**Computed values of mean nearest-neighbour distance, elastic constant C33, maximum zone-centre phonon frequency without LO shift and elastic constant C12 for crystals of space group P3m1 that contain selenium**

Calculated values of the mean nearest-neighbour distance, elastic constant C33, maximum zone-centre phonon frequency without LO shift and elastic constant C12 are given below for 15 crystals of space group P3m1 that contain selenium. They were obtained with SevenNet-0, using SevenNet 0.13.0.

| crystal | mean nearest-neighbour distance (Å) | C33 (GPa) | max. phonon at Γ, no LO shift (cm⁻¹) | C12 (GPa) |
|---|---|---|---|---|
| CdSn2Te2Se | 3.043 | 63 | 157 | 34.1 |
| ZnCd2HgSe4 | 2.619 | 77 | 194 | 38.6 |
| Zn3Te2Se | 2.589 | 80 | 197 | 37.3 |
| Zn2Cd2TeSe3 | 2.580 | 78 | 199 | 37.1 |
| Mg2HgTe2Se | 2.757 | 64 | 253 | 26.5 |
| Cd6TeSeS4 | 2.606 | 73 | 265 | 38.0 |
| Cd5HgSe2S4 | 2.595 | 75 | 268 | 41.1 |
| Mn5HgSe2S4 | 2.467 | 70 | 276 | 45.4 |
| MgZn3Se4 | 2.497 | 98 | 280 | 42.9 |
| Mg4TeSe3 | 2.623 | 66 | 288 | 32.4 |
| Mg6TeSe5 | 2.613 | 69 | 291 | 34.1 |
| MgZn5Se3S3 | 2.418 | 104 | 322 | 46.4 |
| MgCu2SeS2 | 2.297 | 89 | 342 | 53.2 |
| Mg6TeSeS4 | 2.509 | 74 | 358 | 37.4 |
| Zn2Be2SeS3 | 2.227 | 136 | 589 | 51.1 |

The mean nearest-neighbour distance and the elastic constant C33 are broadly related in the opposite sense, a larger mean nearest-neighbour distance usually going with a lower elastic constant C33. The tendency does not hold for ZnCd2HgSe4 and Mn5HgSe2S4. Here ZnCd2HgSe4 has the larger mean nearest-neighbour distance (2.619 Å, against 2.467 Å for Mn5HgSe2S4), but its elastic constant C33, 77 GPa, is higher than the 70 GPa found for Mn5HgSe2S4. Zn3Te2Se and Mg6TeSeS4 constitute a further case in which the tendency is not obeyed. Despite the larger mean nearest-neighbour distance of Zn3Te2Se (2.589 Å, as against 2.509 Å), the elastic constant C33 calculated for Zn3Te2Se, 80 GPa, is higher than the 74 GPa of Mg6TeSeS4. When the 6 crystals that contain zinc are taken separately, their elastic constants C33 average 96 GPa. The other crystals average 71 GPa.